### The mean nearest-neighbour distance and surface energy of films that contain chlorine as calculated

Using SevenNet with SevenNet-l3i5+D3(BJ), the mean nearest-neighbour distance and surface energy were calculated for 7 films that contain chlorine, and the table below presents them side by side.

| crystal | crystal structure | film | mean nearest-neighbour distance (Å) | surface energy (J/m²) |
|---|---|---|---|---|
| AlCuNCl(11-20) | P3m1 | 9.7 Å | 1.9695 | 1.1 |
| Ba2PCl(11-20) | R-3m | 6.9 Å | 3.0893 | 0.7 |
| Na3Ag2Cl5(100) | C2/m | 22.9 Å | 2.6838 | 0.6 |
| SrCl2(110) | fluorite | 12.2 Å | 2.9634 | 0.4 |
| CsGeCl3(11-20) | R3m | 7.7 Å | 2.6034 | 0.2 |
| YClO(100) | P4/nmm | 7.8 Å | 2.4133 | 0.9 |
| LaClO(100) | P4/nmm | 10.3 Å | 2.5647 | 0.9 |

Crystals with a larger mean nearest-neighbour distance tend to have a lower surface energy, although this is a tendency rather than a strict rule. Ba2PCl(11-20) and CsGeCl3(11-20) run against this tendency. Ba2PCl(11-20) has the larger mean nearest-neighbour distance (3.0893 Å against 2.6034 Å), while its surface energy of 0.7 J/m² is higher than the 0.2 J/m² of CsGeCl3(11-20). The two ends of the table in surface energy are AlCuNCl(11-20), with 1.1 J/m², and CsGeCl3(11-20), with 0.2 J/m², the former having the highest surface energy and the latter the lowest surface energy. A close similarity in mean nearest-neighbour distance does not guarantee one in surface energy. CsGeCl3(11-20) (2.6034 Å) and LaClO(100) (2.5647 Å) are a case in point, with a surface energy of 0.2 J/m² and 0.9 J/m².